The table below lists the outward shift of the neighbours, defect formation energy and maximum shift of a host atom of 9 rhenium vacancies. All values were calculated with PET-OMat-S using UPET.

```
crystal   crystal structure                                      defect  mean outward shift of neighbours (Å)  defect formation energy (eV)  max. shift of a host atom (Å)
ZrReSi                P-62m                Re vacancy, cell of 26 atoms                                 −0.02                         1.955                           0.13
ReTeS                 F-43m                Re vacancy, cell of 23 atoms                                 −0.10                         2.485                           0.14
ReMoS4                    –         Re vacancy, sheet, cell of 35 atoms                                  0.01                         2.681                           0.10
ZrRe2              P6_3/mmc  Re vacancy (site 1 of 2), cell of 35 atoms                                 −0.05                         2.927                           0.07
HfRe2              P6_3/mmc  Re vacancy (site 1 of 2), cell of 35 atoms                                 −0.09                         3.114                           0.09
ReSeS                 F-43m                Re vacancy, cell of 23 atoms                                 −0.01                         3.123                           0.17
RuReB4                P-6m2                Re vacancy, cell of 23 atoms                                 −0.01                         5.852                           0.03
Li2ReCl6                  –         Re vacancy, sheet, cell of 35 atoms                                  0.51                         5.963                           0.58
ReO3              ReO3 type                Re vacancy, cell of 31 atoms                                  0.11                        10.414                           0.11
```

Crystals with a higher defect formation energy tend to have a larger outward shift of the neighbours as well. An exception is provided by the Re vacancy in HfRe2 and the Re vacancy in ZrReSi. The defect formation energy is higher for the Re vacancy in HfRe2, at 3.114 eV compared with 1.955 eV, yet the outward shift of the neighbours of the Re vacancy in HfRe2 is smaller, at −0.09 Å compared with −0.02 Å. All defects are taken to be neutral. Their energies are given for atoms exchanged with the pure elements.